For 14 crystals that contain beryllium, the formation energy and transverse speed of sound were calculated with SevenNet-l3i5 in SevenNet 0.13.0 and are given in the table.

```
crystal              formation energy (eV/atom)  transverse speed of sound (km/s)
MgBePb2As4 (I-4)                          -0.09                               1.4
Be2Cd3Te5 (R3m)                           -0.36                               1.6
Mn3BeSe4 (P-43m)                          -0.48                               1.9
Be2Hg2SeS3 (P3m1)                         -0.42                               1.9
Be3CdTe4 (P-43m)                          -0.36                               2.1
ZnBe2CdTeSe3 (Pmm2)                       -0.61                               2.2
Zn2Be2TeSe3 (Pmm2)                        -0.65                               2.4
Zn6Be2TeSeS6 (Pm)                         -0.72                               2.6
MnBe3Se4 (P-43m)                          -0.68                               2.8
Na2BeO2 (I4/mmm)                          -1.80                               3.2
LaScBe2O5 (Cc)                            -3.07                               3.4
ZnBeS2 (I-42d)                            -0.93                               3.4
KBe2BCl2O3 (R32)                          -2.38                               3.8
KBe2BH2O3 (R32)                           -1.75                               4.5
```

Among these crystals, the formation energy is highest for MgBePb2As4 (-0.09 eV/atom) and lowest for LaScBe2O5 (-3.07 eV/atom). The transverse speed of sound tends to fall as the formation energy rises across the table. Compared with LaScBe2O5, KBe2BH2O3 goes against the tendency. Its formation energy is higher (-1.75 eV/atom against -3.07 eV/atom), but its transverse speed of sound is higher (4.5 km/s against 3.4 km/s). The 4 crystals that contain oxygen have a mean formation energy of -2.25 eV/atom. The others have a mean formation energy of -0.53 eV/atom.